## A look at density and volume per atom in crystals of three elements

For 10 crystals of three elements, the density and volume per atom shown below come from calculations with PBEsol, run in VASP.

| crystal | structure | density (g/cm³) | volume per atom (Å³) |
|---|---|---|---|
| CaSnSe2 | P4/mmm | 5.065 | 25.96 |
| NaNiTe2 | C2/c | 5.585 | 25.04 |
| ZnCuS2 | P-4m2 | 4.447 | 18.02 |
| CoW3Si8 | Immm | 8.853 | 13.05 |
| TaPO5 | C2/m | 5.390 | 12.85 |
| Hf3CN2 | P2_1/m | 13.690 | 11.63 |
| Nb2Co9Mo | R3m | 9.911 | 11.34 |
| Hf2Ti5N7 | Immm | 8.279 | 9.95 |
| MnSiO3 | R-3 | 4.626 | 9.41 |
| FeHO2 | C2/c | 4.312 | 8.55 |

Looking at volume per atom alone, CaSnSe2 leads with 25.96 Å³, and FeHO2 trails with 8.55 Å³. No clear pattern links volume per atom and density among these crystals.

Density is simply the mean atomic mass divided by the volume per atom. With the mass in u and the volume in Å³, multiplying by 1.6605 gives the density in g/cm³. Split the table in two. The 3 crystals that contain oxygen average 10.27 Å³ in volume per atom, the remainder 16.43 Å³.